We calculated the shear modulus and Debye temperature for 16 crystals that contain germanium with PET-OMat-S in UPET 0.3.1, and the results are listed below.

```
crystal           structure  shear modulus (GPa)  elastic Debye temperature (K)
Si2GeC3              P6_3mc               166.42                            934
Co2Si3Ge              Pn-3m                63.41                            470
Pd5PtSi2Ge             Amm2                44.76                            281
CoPd3Ge2               Amm2                36.58                            265
Ge2SnTe2Se               Cm                15.79                            179
Ni3Pd2PtSiGe2            Pm                45.62                            297
SiGe9                 I-4m2                44.20                            348
LiGaGe         half-Heusler                30.86                            327
TaWSi2Ge2              Amm2               130.61                            471
Ge3N4                 Fd-3m               159.18                            758
CaCu2GeSe4            I-42m                13.99                            199
CoPtGe         half-Heusler                45.12                            264
Pt6Si2Ge                P-6                38.39                            214
PtGeTeSe             P4/mmm                32.32                            226
GeSn3C2                Imm2                46.76                            333
Si2Ge3Pb               P3m1                28.60                            265
```

As a general tendency, the shear modulus is higher where the Debye temperature is higher. Here is one case that does not fit: the Debye temperature is 327 K for LiGaGe and 264 K for CoPtGe, while the shear modulus is 30.86 GPa for LiGaGe and 45.12 GPa for CoPtGe, so LiGaGe has the lower shear modulus of the two. The Debye temperature is almost equal for Co2Si3Ge (470 K) and TaWSi2Ge2 (471 K). Their shear modulus, however, differs clearly, with 63.41 GPa for Co2Si3Ge and 130.61 GPa for TaWSi2Ge2. The highest Debye temperature belongs to Si2GeC3 (934 K), and the lowest to Ge2SnTe2Se (179 K).